# Crystals that contain manganese and their calculated maximum atomic spin moment, degree of spin polarisation near the Fermi level and density of states near the Fermi level

For 11 crystals that contain manganese, the maximum atomic spin moment, degree of spin polarisation near the Fermi level and density of states near the Fermi level were computed at the LAK level with VASP. The results are collected in the table. Prior to these calculations, all structures were relaxed using PBE. No calculation is required for the mean atomic mass, which is determined by the formula.

\begin{tabular}{lrrrrr}
\hline
crystal & structure & max. spin moment of an atom (μB) & degree of spin polarisation (\%) & mean atomic mass (u) & DOS within 0.2 eV of the Fermi level (states/eV per atom) \\
\hline
NaLiMn2Se4 & Pm & 4.216 & 100 & 57.0 & 0.355 \\
Mn6FePtN2 & P4/mmm & 3.610 & 7 & 60.9 & 0.582 \\
Mn3FeGe4 & R3 & 2.885 & 2 & 63.9 & 0.486 \\
LaMnSi2 & Cmcm & 3.418 & 14 & 62.5 & 0.444 \\
NaLiMn2S4 & Pm & 4.021 & 100 & 33.5 & 0.530 \\
MnFe4 & I4/mmm & 3.150 & 55 & 55.7 & 0.626 \\
MnCdNiAg & P4mm & 4.152 & 38 & 83.5 & 0.524 \\
Cs2MnAuCl6 & P-3m1 & 4.361 & 99 & 73.0 & 0.450 \\
NaLiMn2Te4 & Pm & 4.309 & 97 & 81.3 & 0.269 \\
Mn2FePt & P4/mmm & 4.069 & 55 & 90.2 & 0.627 \\
MnPt4 & I4/mmm & 4.001 & 42 & 167.1 & 0.938 \\
\hline
\end{tabular}

Crystals with a larger maximum atomic spin moment tend to have a higher degree of spin polarisation near the Fermi level as well. Against this trend, the degree of spin polarisation near the Fermi level of MnCdNiAg (38 %) is lower than that of MnFe4 (55 %), even though the maximum atomic spin moment of MnCdNiAg (4.152 μB) is larger than that of MnFe4 (3.150 μB). Averaged over the 4 crystals that contain iron, the maximum atomic spin moment is 3.428 μB. For the other crystals the average is 4.068 μB.